# Densities of states near the Fermi level of crystals that contain germanium

This table gives 19 crystals that contain germanium with their densities of states near the Fermi level, calculated in VASP with optB86b-vdW. Structures were relaxed beforehand with PBEsol. Mean atomic mass is not a calculated result. It follows from the formula.

| crystal | structure | mean atomic mass (u) | DOS within 0.2 eV of the Fermi level (states/eV per atom) |
|---|---|---|---|
| GeSn2C | P6_3mc | 80.5 | 0.22 |
| CoNiPd2Ge2 | P-6m2 | 79.3 | 0.59 |
| ZrTaSiGe | Pmm2 | 93.2 | 0.44 |
| ZnCoGe2S4 | P4/mmm | 49.7 | 0.49 |
| NiPd2RuGe4 | Pm | 82.9 | 0.31 |
| Ni3PdGe4 | Pm | 71.6 | 0.29 |
| MgMnGe | P4/nmm | 50.6 | 0.56 |
| ZrHfSiGe | Pmm2 | 92.6 | 0.38 |
| PtIrSiGe | Pmc2_1 | 122.0 | 0.15 |
| SnGeSiC | R3m | 57.9 | 0.05 |
| Co3RuSi2Ge2 | Cm | 59.9 | 0.58 |
| Si2Ge2C | R3m | 42.7 | 0.14 |
| Ni2SiGe | Pmc2_1 | 54.5 | 0.28 |
| PtGe2 | Pnnm | 113.4 | 0.35 |
| NbSi2Ge2C | Imm2 | 51.1 | 0.38 |
| Ni2Pt2Si3Ge | Pm | 83.1 | 0.24 |
| TiSiGe | F222 | 49.5 | 0.37 |
| NiPdGe2 | Pmn2_1 | 77.6 | 0.26 |
| TaWSi3Ge | Amm2 | 86.9 | 0.25 |

CoNiPd2Ge2 has the highest density of states near the Fermi level at 0.59 states/eV per atom. SnGeSiC has the lowest density of states near the Fermi level at 0.05 states/eV per atom. Mean atomic mass and density of states near the Fermi level are not clearly related here. Mean density of states near the Fermi level: 0.55 states/eV per atom for the 3 crystals that contain cobalt, 0.29 states/eV per atom for the others.